The mean nearest-neighbour distance, band gap and effective electron mass in this table come from r2SCAN calculations in VASP and cover 8 crystals that contain zinc. The mean atomic mass is not a calculated result. It follows from the formula.

```
crystal       structure  mean nearest-neighbour distance (Å)  band gap (eV)  electron mass (mₑ)  mean atomic mass (u)
ZnAgSbO4            I-4                               1.9692           0.64                 0.3                  51.3
MgZnCdO3         P2_1/m                               2.1356           1.60                 0.2                  41.7
Zn12Te10SeS          P1                               2.5441           1.69                 0.1                  90.5
Mg3Zn4Cd2Se9         Cm                               2.4987           1.88                 0.1                  70.6
ZnS                P3m1                               2.3322           2.73                 0.2                  48.7
Ca5ZnO6           P-6m2                               2.2220           2.75                 0.5                  30.1
Zn2BeS3             R3m                               2.2165           3.44                 0.2                  39.3
Sc3Zn2AlO8         R-3m                               1.9867           3.87                 0.4                  30.0
```

The largest band gap in the table belongs to Sc3Zn2AlO8 (3.87 eV), the smallest to ZnAgSbO4 (0.64 eV). As a rule, the higher the mean atomic mass, the smaller the band gap, although the trend is not strict. One case against the trend: for Zn12Te10SeS the mean atomic mass is 90.5 u and the band gap is 1.69 eV, for ZnAgSbO4 the mean atomic mass is 51.3 u and the band gap is 0.64 eV. The higher mean atomic mass here comes with the larger band gap. A further case is Mg3Zn4Cd2Se9 compared with MgZnCdO3. Its mean atomic mass is higher (70.6 u versus 41.7 u), and still the band gap comes out larger for Mg3Zn4Cd2Se9, at 1.88 eV against 1.60 eV for MgZnCdO3.